This table gives calculated minimum direct gap and lattice parameter a for 6 crystals of space group P-3m1 that contain germanium. The method is LDA, and the program is GPAW. Unlike the other columns, the mean atomic mass comes from the chemical formula, not from the calculations.

| crystal | mean atomic mass (u) | minimum direct gap (eV) | a (Å) |
|---|---|---|---|
| Ga2Ge2O5 | 41 | 0.89 | 3.0661 |
| In2Ge2O5 | 51 | 0.39 | 3.2977 |
| Lu2Ge2O5 | 64 | 0.76 | 3.3460 |
| Si3Ge | 39 | 0.63 | 3.8427 |
| Si2Ge | 43 | 0.98 | 3.8721 |
| SiGe | 50 | 0.61 | 3.8803 |

The largest lattice parameter a belongs to SiGe (3.8803 Å), the smallest lattice parameter a to Ga2Ge2O5 (3.0661 Å). In this table, the lattice parameter a and the minimum direct gap show no clear relation. For the lattice parameter a, the mean is 3.2366 Å over the 3 crystals that contain oxygen and 3.8650 Å over all others. The lattice parameter a hardly separates Si2Ge from SiGe (3.8721 Å against 3.8803 Å). Their minimum direct gaps, 0.98 eV and 0.61 eV, differ clearly.